Films that contain silicon: surface energy and mean nearest-neighbour distance

The table lists 15 films that contain silicon with their surface energy and mean nearest-neighbour distance. All values were calculated with PET-OMat-S in UPET 0.3.1.

| crystal | crystal structure | film | surface energy (J/m²) | mean nearest-neighbour distance (Å) |
|---|---|---|---|---|
| SrAl2Si2(11-20) | P-3m1 | 6.3 Å | 0.730 | 2.612 |
| MoSi2(110) | I4/mmm | 11.4 Å | 1.956 | 2.556 |
| W2Si3Ge(010) | Amm2 | 4.6 Å | 1.863 | 2.541 |
| VReSi4(100) | C2/m | 3.9 Å | 2.222 | 2.526 |
| HfTaSi4(100) | Pmma | 5.4 Å | 1.562 | 2.521 |
| MoSiGe(010) | P2_1/m | 5.1 Å | 1.851 | 2.515 |
| ZrVSi2(100) | Pmn2_1 | 5.5 Å | 1.748 | 2.485 |
| Pd2SiGe(001) | P2_1 | 21.4 Å | 0.730 | 2.470 |
| TiWSi4(110) | F222 | 8.2 Å | 2.346 | 2.469 |
| TiSi2(001) | Cmcm | 3.6 Å | 1.646 | 2.464 |
| CrCo2Si(110) | Heusler | 8.0 Å | 2.063 | 2.366 |
| CoNiSi4(100) | P4/nmm | 5.7 Å | 1.510 | 2.310 |
| CoNiSi2(001) | P2_1 | 4.4 Å | 1.272 | 2.289 |
| SiSnC2(110) | I-42d | 10.1 Å | 2.227 | 1.934 |
| TiSiC2(11-20) | P3m1 | 6.4 Å | 1.872 | 1.884 |

Knowing the mean nearest-neighbour distance of a crystal here gives no clear hint about its surface energy. The largest mean nearest-neighbour distance in the table belongs to SrAl2Si2(11-20), at 2.612 Å. The smallest belongs to TiSiC2(11-20), at 1.884 Å. TiWSi4(110) and TiSi2(001) agree closely in mean nearest-neighbour distance, with 2.469 Å and 2.464 Å. They differ clearly in surface energy, with 2.346 J/m² and 1.646 J/m².